The following table contains calculated values of volume per atom and density for 17 crystals that contain tantalum. The calculations were carried out in the unnamed code with r2SCAN. The mean atomic mass in the table is not a result of the calculations. It follows directly from the formula.

| crystal | structure | volume per atom (Å³) | density (g/cm³) | mean atomic mass (u) |
|---|---|---|---|---|
| TaW6 | C2/m | 16.2 | 18.86 | 183 |
| HfTa2CrW2 | C2/m | 17.1 | 15.54 | 160 |
| Ta3WC4 | Pm-3m | 10.9 | 14.72 | 97 |
| HfTaN | P4/nmm | 14.4 | 14.32 | 124 |
| Ta4VC5 | R-3m | 10.7 | 12.95 | 83 |
| Ta2CN | P3m1 | 13.5 | 11.95 | 97 |
| Ta3AlNi8 | R3m | 12.4 | 11.62 | 87 |
| TaMoC2 | Pmm2 | 10.9 | 11.45 | 75 |
| HfTaNb2N4 | P4mm | 10.9 | 11.42 | 75 |
| TiTaN2 | Imm2 | 10.3 | 10.39 | 64 |
| TaVGe | P3m1 | 16.4 | 10.29 | 102 |
| TaAl2Ru | I-4m2 | 15.1 | 9.24 | 84 |
| TiTa3Si8 | C222 | 14.3 | 7.88 | 68 |
| TiTaNb2C4 | P3m1 | 12.8 | 7.52 | 58 |
| TaVSi4 | P2 | 13.5 | 7.04 | 57 |
| Ta3NbGa4O16 | I-42m | 12.1 | 6.68 | 49 |
| YTaO4 | Imm2 | 21.9 | 4.22 | 56 |

It can be seen that mean atomic mass and density mostly rise together: the crystals with a higher mean atomic mass usually have a higher density. An exception to this tendency is formed by TaVGe and Ta4VC5. The mean atomic mass of TaVGe is higher (102 u against 83 u), yet its density (10.29 g/cm³) is lower than that of Ta4VC5 (12.95 g/cm³). Density is mean atomic mass divided by volume per atom. TaVGe has the heavier atoms, but its volume per atom of 16.4 Å³ exceeds the 10.7 Å³ of Ta4VC5, and this makes TaVGe the less dense crystal. The density ranges from 4.22 g/cm³ for YTaO4 to 18.86 g/cm³ for TaW6. The 3 crystals that contain tungsten have a mean density of 16.37 g/cm³. For the others, a mean of 9.78 g/cm³ is found.